Table of band gaps for crystals that contain oxygen

For 11 crystals that contain oxygen, band gaps were calculated with PBE using Quantum ESPRESSO and are tabulated below. The crystal structures had been relaxed with LDA before these calculations. Unlike the other columns, the mean atomic mass is taken from the formula.

| crystal | structure | mean atomic mass (u) | band gap (eV) |
|---|---|---|---|
| VO2 | rutile | 27.65 | 0.00 |
| TiInO3 | R3c | 42.14 | 0.00 |
| ReO3 | ReO3 type | 58.55 | 0.00 |
| WMoO6 | Imma | 46.97 | 0.27 |
| ZnO | wurtzite | 40.69 | 0.87 |
| HfTiO4 | P2/c | 48.39 | 3.00 |
| AlGaO3 | C2/m | 28.94 | 3.49 |
| Zr2HfO6 | Immm | 50.77 | 3.55 |
| ZrO2 | P2_1/c | 41.07 | 3.72 |
| ZrHf2Si2SnO12 | C2 | 45.28 | 3.99 |
| LaAlO3 | R-3c | 42.78 | 4.02 |

- With mean atomic mass values of 40.69 u and 41.07 u, ZnO and ZrO2 are close, yet their band gap differs clearly: 0.87 eV against 3.72 eV.
- No clear link between mean atomic mass and band gap appears in these data.
- Averaged over the 3 crystals that contain zirconium, the band gap is 3.75 eV. Over the others it is 1.46 eV.